Work function and density of states near the Fermi level of films that contain iridium: calculated values

The table lists the work function and density of states near the Fermi level of 6 films that contain iridium, as calculated with optB88-vdW in SIESTA. The structures used here had been relaxed beforehand with PBEsol.

| crystal | crystal structure | film | work function (eV) | DOS within 0.2 eV of the Fermi level (states/eV per atom) |
|---|---|---|---|---|
| CdCoIrSi(110) | P4mm | 6.0 Å | 4.6 | 0.9 |
| AgIrGe2(100) | Pmn2_1 | 3.7 Å | 5.0 | 0.7 |
| PtIrSi2(010) | Pmc2_1 | 6.0 Å | 3.7 | 0.4 |
| LiIr3(100) | Imm2 | 6.7 Å | 4.2 | 0.9 |
| Al3Cu2Ir(010) | Cmmm | 18.8 Å | 4.7 | 0.3 |
| VIr3(100) | I4/mmm | 7.6 Å | 4.6 | 1.0 |

The smallest work function was calculated for PtIrSi2(010) and the largest for AgIrGe2(100), with values of 3.7 eV and 5.0 eV respectively. In this set, the density of states near the Fermi level and the work function appear to be unrelated.